# Crystals of space group I4/mmm that contain ruthenium: volume per atom and formation energy

For 10 crystals of space group I4/mmm that contain ruthenium, the table gives the volume per atom and formation energy that PBE calculations in VASP 6.6.1 yield. Unlike the other columns, the mean atomic mass comes from the formula alone, not from the calculations.

```
crystal       mean atomic mass (u)  volume per atom (Å³)  formation energy (eV/atom)
Ta3NbRu4                       130                 16.05                       -0.29
PtRu4                          120                 14.18                        0.04
Nd6In16Fe6Ru                   108                 22.42                       -0.10
BaRu2As2                        98                 21.70                       -0.69
Ho2MnGa9Ru4                     89                 15.97                       -0.42
Hf4RuN5                         89                 11.42                       -1.34
AlCu2Ru2                        71                 13.08                       -0.02
Ba2RuO4                         63                 15.70                       -2.02
Sr2RuO4                         49                 13.91                       -2.11
Ca2RuO4                         35                 12.76                       -2.10
```

When we move to crystals whose mean atomic mass is higher, the formation energy mostly becomes higher too. The tendency does not hold for BaRu2As2 and AlCu2Ru2. Although BaRu2As2 has a higher mean atomic mass (98 u against 71 u), its formation energy is lower than that of AlCu2Ru2 (-0.69 eV/atom against -0.02 eV/atom). The lowest formation energy belongs to Sr2RuO4 (-2.11 eV/atom), the highest formation energy to PtRu4 (0.04 eV/atom).